Formation energy and lattice parameter a of crystals of space group R3m that contain tellurium

The formation energy and lattice parameter a in this table were calculated for 12 crystals of space group R3m that contain tellurium with rev-vdW-DF2. The calculations were run in Quantum ESPRESSO.

| crystal | formation energy (eV/atom) | a (Å) |
|---|---|---|
| ReTe2 | 0.23 | 3.700 |
| Sc2GeTe3Se | −0.42 | 3.873 |
| GeAs2Te2S2 | 0.00 | 3.892 |
| Al2TeSe | −0.53 | 3.938 |
| Ga2TeSe | −0.42 | 3.961 |
| Sc2Ge2Te5 | −0.71 | 4.086 |
| Sc2Ge3Te6 | −0.59 | 4.087 |
| GaSbTe2Se | −0.20 | 4.093 |
| In2TeSe | −0.38 | 4.214 |
| SnSb2Te2Se2 | −0.24 | 4.234 |
| Sb2Te2Se | −0.16 | 4.243 |
| Ge2BiSb3Te8 | −0.12 | 4.295 |

In this table, the lattice parameter a and the formation energy show no clear relation to each other. The lattice parameter a ranges from 3.700 Å for ReTe2 to 4.295 Å for Ge2BiSb3Te8. Sc2Ge3Te6 and GaSbTe2Se differ little in lattice parameter a (4.087 Å and 4.093 Å) but clearly in formation energy (−0.59 eV/atom and −0.20 eV/atom).